The band gaps of 8 crystals of space group Pnma were calculated with PBEsol in FLEUR and are gathered in the table that follows. The crystal structures used here had been relaxed beforehand with LDA. Unlike the other columns, the mean atomic mass comes from the formula alone and not from the calculations.

```
crystal  band gap (eV)  mean atomic mass (u)
MnCoSi           0.000                  47.3
MnCuP            0.000                  49.8
MnNiP            0.000                  48.2
La2S3            0.762                  74.8
BiSeI            1.412                 138.3
TiSi             0.000                  38.0
BiSeCl           1.542                 107.8
BiSeBr           1.417                 122.6
```

- In the sequence BiSeCl 1.542 eV, BiSeBr 1.417 eV, BiSeI 1.412 eV, only one element changes, descending its group, and the band gap goes down each time.
- Sorting the table by band gap shows the mean atomic mass changing in the same direction in most cases, if not in all.
- Among the crystals that break the pattern are BiSeCl and BiSeI, where a larger band gap for BiSeCl (1.542 eV against 1.412 eV) goes with a lower mean atomic mass (107.8 u against 138.3 u).
- The 3 crystals that contain selenium have a mean band gap of 1.457 eV, while the remaining ones average 0.152 eV.